### Computed maximum gap near the Fermi level and substitution energy for point defects in crystals that contain boron

The table lists the calculated maximum gap near the Fermi level and substitution energy of 11 point defects in crystals that contain boron, obtained with r2SCAN in VASP 6.6.1.

```
crystal    crystal structure                            defect  max. gap near the Fermi level (eV)  substitution energy (eV)
BP               zinc blende        Hg-doped, cell of 54 atoms                                 0.7                      6.00
B2PN                     R3m        Ga-doped, cell of 52 atoms                                 0.4                      4.49
BN                         –  C-doped, sheet, cell of 32 atoms                                 3.6                      4.30
B6P                     R-3m         C-doped, cell of 28 atoms                                 2.5                      3.11
AlBN2                   P3m1        Ge-doped, cell of 36 atoms                                 2.1                      2.81
GaBO3                   R-3c        Be-doped, cell of 40 atoms                                 4.7                      2.67
B3AsP2                  Imm2        Sn-doped, cell of 30 atoms                                 1.0                      2.64
CuBS2                  I-42d        Si-doped, cell of 32 atoms                                 1.9                      1.90
AgBC4N4                P-43m        Ga-doped, cell of 40 atoms                                 4.4                      1.12
KBe2BO3F2                R32        Ba-doped, cell of 36 atoms                                 6.5                      1.05
GaB2As3                 P3m1        Si-doped, cell of 24 atoms                                 0.3                      0.91
```

Among these crystals, Ba-doped KBe2BO3F2 has the largest maximum gap near the Fermi level, at 6.5 eV, and Si-doped GaB2As3 the smallest maximum gap near the Fermi level, at 0.3 eV. No clear relation between maximum gap near the Fermi level and substitution energy appears in these data. Averaged over the 4 crystals that contain phosphorus, the maximum gap near the Fermi level is 1.1 eV. The remaining crystals average 3.4 eV.